For 11 crystals of space group Cm that contain oxygen I ran r2SCAN calculations in the unnamed code. The table gives the resulting effective hole mass and band gap. Before computing the values, I relaxed the structures with PBEsol.

| crystal | hole mass (mₑ) | band gap (eV) |
|---|---|---|
| ZnSn5O6 | 0.96 | 1.00 |
| Zn4Cd3SnO8 | 1.04 | 0.91 |
| Sc2In4O9 | 1.25 | 2.43 |
| Sc5InO9 | 1.27 | 3.91 |
| GaInO3 | 1.75 | 1.83 |
| GdAl2GaO6 | 1.90 | 3.59 |
| AlGaIn2O6 | 2.30 | 2.08 |
| Mg5ZnO6 | 2.55 | 3.31 |
| LuScTa2O8 | 2.73 | 4.17 |
| AlInO3 | 2.83 | 2.43 |
| LaScTa2O8 | 4.20 | 3.92 |

Of all entries, LuScTa2O8 has the largest band gap (4.17 eV) and Zn4Cd3SnO8 the smallest (0.91 eV). Where the effective hole mass is larger, the band gap is mostly larger as well.

One exception: AlInO3 has a larger effective hole mass than Sc5InO9, 2.83 mₑ against 1.27 mₑ, but its band gap is smaller, 2.43 eV against 3.91 eV. The effective hole mass hardly differs between Sc2In4O9 (1.25 mₑ) and Sc5InO9 (1.27 mₑ). The band gap does: 2.43 eV against 3.91 eV.